Using PBE in SIESTA, we calculated the formation energy, mean nearest-neighbour distance and density of states near the Fermi level of 7 crystals with the zinc-blende structure, and the results are collected in the table below.

| crystal | formation energy (eV/atom) | mean nearest-neighbour distance (Å) | DOS within 0.2 eV of the Fermi level (states/eV per atom) |
|---|---|---|---|
| CuO | -0.47 | 1.97 | 1.2 |
| NbP | -0.08 | 2.42 | 1.1 |
| WN | 0.02 | 2.03 | 1.0 |
| AgSe | 0.13 | 2.62 | 1.0 |
| AgTe | 0.16 | 2.78 | 1.0 |
| AgS | 0.17 | 2.49 | 1.0 |
| CdAs | 0.22 | 2.67 | 0.9 |

A larger mean nearest-neighbour distance tends to go with a higher formation energy in this table. The trend is not without exceptions. The mean nearest-neighbour distance of NbP is larger than that of WN, 2.42 Å compared with 2.03 Å, but the formation energy of NbP is lower: -0.08 eV/atom against 0.02 eV/atom. Moving one element down its group, the mean nearest-neighbour distance rises at every step: AgS 2.49 Å, AgSe 2.62 Å, AgTe 2.78 Å.